Crystals of space group Immm that contain platinum, formation energy and lattice parameter b

Computed with PBEsol (unnamed code): formation energy and lattice parameter b for 9 crystals of space group Immm that contain platinum.

| crystal | formation energy (eV/atom) | b (Å) |
|---|---|---|
| MnFeNiPt5 | −0.236 | 5.426 |
| Nb2PtSi2 | −0.792 | 5.210 |
| Co5NiPt2 | −0.011 | 5.176 |
| Ag4Pt | 0.010 | 4.036 |
| Au4Pt | 0.024 | 4.000 |
| NbPt2 | −0.737 | 3.954 |
| Pt2W | −0.376 | 3.940 |
| VPt2 | −0.575 | 3.781 |
| Cu4Pt | −0.067 | 3.521 |

- I see no consistent link between the formation energy and the lattice parameter b in these data.
- The formation energy ranges from −0.792 eV/atom for Nb2PtSi2 to 0.024 eV/atom for Au4Pt.
- Cu4Pt −0.067 eV/atom, Ag4Pt 0.010 eV/atom, Au4Pt 0.024 eV/atom: the formation energy increases at each step down the group.